Listed below are Poisson's ratio, longitudinal speed of sound and volume per atom of 17 crystals that contain germanium. Every value was calculated with PET-MAD-S 1.6+D3(BJ) using UPET.

```
crystal           structure  Poisson's ratio  longitudinal speed of sound (km/s)  volume per atom (Å³)
HfSi2Ge3N8               C2            0.279                                 7.1                  11.0
Zr2Zn4SiGeN8             P1            0.317                                 6.8                  12.0
Si3Ge3N8                 R3            0.271                                 9.4                  10.3
GeC                  P6_3mc            0.178                                 8.0                  11.8
Zn3Si2GeN6             P31m            0.266                                 7.7                  10.7
Ti2PdPtSiGe           P-4m2            0.321                                 5.5                  16.8
La6Ag2SiGeS14            P3            0.295                                 4.7                  22.6
TiSi4GeN8             F-43m            0.226                                10.5                   8.9
ZrPtGe         half-Heusler            0.337                                 4.7                  19.3
BaScGeH               P-6m2            0.234                                 4.4                  22.5
GeSnTe3S                 P1            0.234                                 2.6                  32.5
HfPtGe         half-Heusler            0.347                                 4.3                  18.9
ZnCdGeS4               Imma            0.355                                 5.0                  19.9
Si4GeSnN8                Pm            0.289                                 8.5                  11.5
SrLi2HfGe2            P-62m            0.186                                 4.5                  19.8
MgGeO3                  R-3            0.256                                 8.1                   9.6
Si3Ge3N8                 C2            0.271                                 9.4                  10.3
```

Comparing the volume per atom with the Poisson's ratio row by row gives no clear pattern. For the 3 crystals that contain platinum, the mean Poisson's ratio comes to 0.335. The other crystals give a mean of 0.261.